# Calculated densities of states near the Fermi level of crystals of space group I4/mmm that contain silicon

Calculations with PBEsol in CP2K 2026.2 provide the densities of states near the Fermi level of the 11 crystals of space group I4/mmm that contain silicon gathered in the table below. It should be said that the structures were not relaxed in these calculations but had been relaxed beforehand with r2SCAN. The column of mean atomic masses is derived from the formulae and does not depend on the calculations.

```json
[
  {"crystal": "NiIr2Si6", "mean atomic mass (u)": 68.0, "DOS within 0.2 eV of the Fermi level (states/eV per atom)": 0.27},
  {"crystal": "NiPd2Si6", "mean atomic mass (u)": 48.9, "DOS within 0.2 eV of the Fermi level (states/eV per atom)": 0.33},
  {"crystal": "HfRu2Si2", "mean atomic mass (u)": 87.4, "DOS within 0.2 eV of the Fermi level (states/eV per atom)": 0.35},
  {"crystal": "NiRu2Si6", "mean atomic mass (u)": 47.7, "DOS within 0.2 eV of the Fermi level (states/eV per atom)": 0.45},
  {"crystal": "LuPd2Si2", "mean atomic mass (u)": 88.8, "DOS within 0.2 eV of the Fermi level (states/eV per atom)": 0.50},
  {"crystal": "ZrCo2Si2", "mean atomic mass (u)": 53.1, "DOS within 0.2 eV of the Fermi level (states/eV per atom)": 0.52},
  {"crystal": "HfNi2Si2", "mean atomic mass (u)": 70.4, "DOS within 0.2 eV of the Fermi level (states/eV per atom)": 0.53},
  {"crystal": "LuMn2Si2", "mean atomic mass (u)": 68.2, "DOS within 0.2 eV of the Fermi level (states/eV per atom)": 0.58},
  {"crystal": "LuPt2Si2", "mean atomic mass (u)": 124.3, "DOS within 0.2 eV of the Fermi level (states/eV per atom)": 0.58},
  {"crystal": "ZrNi2Si2", "mean atomic mass (u)": 53.0, "DOS within 0.2 eV of the Fermi level (states/eV per atom)": 0.59},
  {"crystal": "LuNi2Si2", "mean atomic mass (u)": 69.7, "DOS within 0.2 eV of the Fermi level (states/eV per atom)": 0.62}
]
```

No clear connection between the mean atomic mass and the density of states near the Fermi level can be made out in this table. Moving down a group of the periodic table, with all else kept the same, the density of states near the Fermi level does not change in one direction: LuNi2Si2 0.62 states/eV per atom, LuPd2Si2 0.50 states/eV per atom, LuPt2Si2 0.58 states/eV per atom. NiIr2Si6, with a mean atomic mass of 68.0 u, and LuMn2Si2, with 68.2 u, are hardly to be told apart by this measure, but their densities of states near the Fermi level, 0.27 states/eV per atom and 0.58 states/eV per atom, are clearly different.